For 14 crystals that contain indium, the table gives the minimum direct gap and formation energy that PBE calculations in CP2K yield. We take the mean atomic mass from the chemical formula. No calculation is needed for it.

```
crystal	minimum direct gap (eV)	mean atomic mass (u)	formation energy (eV/atom)
CsInPb2F6 (R3)	3.6	77.61	-2.285
Li2YInO4 (I-4m2)	2.7	35.20	-2.294
In2PbO4 (Cc)	2.5	71.55	-1.254
InPS4 (I-4)	2.3	45.67	-0.385
ScInO3 (R-3c)	1.9	41.55	-2.400
TaInSn2O6 (P4/mmm)	1.8	62.92	-1.687
GaInO3 (R3)	1.5	46.51	-1.572
GaInO3 (R32)	1.4	46.51	-1.587
Hf2Ga2InN5 (R-3m)	1.3	68.13	-0.688
Sc2AlInN4 (I4/mmm)	0.9	35.97	-1.106
Sc2Ga3InN6 (P3m1)	0.9	41.50	-0.580
AlIn2BN4 (Pm)	0.7	40.43	-0.135
AlGaIn2N4 (I-42m)	0.7	47.80	-0.338
AlGaInAs3 (Cm)	0.2	72.72	-0.337
```

- The lowest formation energy belongs to ScInO3 (-2.400 eV/atom), the highest formation energy to AlIn2BN4 (-0.135 eV/atom).
- When we move to crystals whose minimum direct gap is larger, the formation energy mostly becomes lower.
- Compare InPS4 with GaInO3 (R32): the minimum direct gap is 2.3 eV for InPS4 and 1.4 eV for GaInO3 (R32), while the formation energy is -0.385 eV/atom and -1.587 eV/atom. So the crystal with the larger minimum direct gap here has the higher formation energy.
- Crystals that contain oxygen, 6 in this table, reach a mean formation energy of -1.799 eV/atom, while the others average -0.732 eV/atom.

Calculations of this kind do not show whether all of these crystals can be made, and some of them exist only on paper.